Data set: density, mean nearest-neighbour distance and formation energy of crystals of space group P-6m2

For 15 crystals of space group P-6m2, we report the density, mean nearest-neighbour distance and formation energy as obtained from calculations with optB88-vdW, run in VASP. Unlike the other columns, the mean atomic mass is not calculated in these runs. It is derived from the formula alone.

| crystal | mean atomic mass (u) | density (g/cm³) | mean nearest-neighbour distance (Å) | formation energy (eV/atom) |
|---|---|---|---|---|
| Hf2SO | 101.3 | 11.542 | 2.44 | −1.9998 |
| ZrHf3N4 | 85.3 | 12.023 | 2.27 | −1.9367 |
| Ca2TeSe | 71.7 | 4.056 | 3.06 | −1.8957 |
| ZrTi3N4 | 36.4 | 5.899 | 2.16 | −1.8216 |
| TiNbN2 | 42.2 | 6.660 | 2.19 | −1.4435 |
| Ba2AgAuBi2 | 166.2 | 8.316 | 3.15 | −0.7921 |
| Ga2SeS | 62.6 | 4.396 | 2.43 | −0.6710 |
| MoSnS4 | 57.1 | 4.635 | 2.52 | −0.5576 |
| ScBN2 | 20.9 | 3.131 | 1.86 | −0.0770 |
| Pd3Pt | 128.6 | 13.829 | 2.77 | 0.0243 |
| B2PN | 16.7 | 2.206 | 1.69 | 0.0576 |
| B2AsN | 27.6 | 3.347 | 1.77 | 0.6422 |
| Al2B2PN3 | 18.6 | 2.001 | 1.86 | 0.8583 |
| B2SbN | 39.3 | 4.100 | 1.94 | 1.5541 |
| Al2B2SbN3 | 29.9 | 3.448 | 2.19 | 1.9128 |

The mean nearest-neighbour distance is largest for Ba2AgAuBi2, with 3.15 Å, and smallest for B2PN, with 1.69 Å. The mean atomic masses and mean nearest-neighbour distances in the table broadly rise together, so that a crystal with a higher mean atomic mass usually also has a larger mean nearest-neighbour distance. Set against MoSnS4, ZrHf3N4 breaks the pattern: with 85.3 u its mean atomic mass is higher than the 57.1 u of MoSnS4, but with 2.27 Å its mean nearest-neighbour distance is smaller than the 2.52 Å of MoSnS4. The crystals Hf2SO and Ca2TeSe likewise depart from the tendency. Although Hf2SO has the higher mean atomic mass of the two, 101.3 u against 71.7 u for Ca2TeSe, it shows the smaller mean nearest-neighbour distance, 2.44 Å against 3.06 Å. The mean nearest-neighbour distance increases throughout the series B2PN 1.69 Å, B2AsN 1.77 Å, B2SbN 1.94 Å, in which only one element changes, going down its group.